This table gives calculated Young's modulus and elastic constant C11 of 9 crystals of space group P4/nmm. The calculations were done with PET-OMAD-S in UPET.

| crystal | Young's modulus (GPa) | C11 (GPa) |
|---|---|---|
| CsMgBi | 26 | 37.01 |
| CsCdSb | 28 | 38.48 |
| BaIn2 | 32 | 46.84 |
| BaHI | 40 | 46.84 |
| BaClF | 50 | 71.53 |
| BaMgSi | 56 | 75.90 |
| LaAgSb2 | 75 | 108.91 |
| SrMgSi | 78 | 93.73 |
| CaMgSi | 90 | 106.27 |

Young's modulus and elastic constant C11 mostly change together, with higher Young's moduli going along with higher elastic constants C11. The trend does not always hold. SrMgSi has a higher Young's modulus than LaAgSb2 (78 GPa against 75 GPa), yet its elastic constant C11 is lower: 93.73 GPa compared with 108.91 GPa. The highest elastic constant C11 belongs to LaAgSb2 with 108.91 GPa, the lowest elastic constant C11 to CsMgBi with 37.01 GPa.